Crystals of space group P4/nmm that contain selenium: lattice parameter a and formation energy

Below are lattice parameter a and formation energy of 10 crystals of space group P4/nmm that contain selenium, all computed with PBE+D3(BJ) in GPAW 26.7.0.

| crystal | a (Å) | formation energy (eV/atom) |
|---|---|---|
| As2Se2O | 3.69 | -0.279 |
| LiSbSe2 | 3.98 | -0.626 |
| Sb2Se2O | 3.94 | -0.563 |
| ZnSe | 4.06 | -0.493 |
| CoSe | 3.58 | -0.239 |
| CuSe | 3.72 | -0.031 |
| NaAgSe | 4.18 | -0.621 |
| GaAuSe2 | 3.82 | -0.234 |
| P2Se2O | 3.53 | -0.108 |
| NiSe | 3.59 | -0.214 |

A larger lattice parameter a tends to go with a lower formation energy. Against this tendency, the lattice parameter a of CuSe exceeds that of CoSe (3.72 Å against 3.58 Å), while its formation energy is higher: -0.031 eV/atom against -0.239 eV/atom. Replacing one element by its heavier group neighbours raises the lattice parameter a each time: P2Se2O 3.53 Å, As2Se2O 3.69 Å, Sb2Se2O 3.94 Å. Of all entries, NaAgSe has the largest lattice parameter a (4.18 Å) and P2Se2O the smallest (3.53 Å).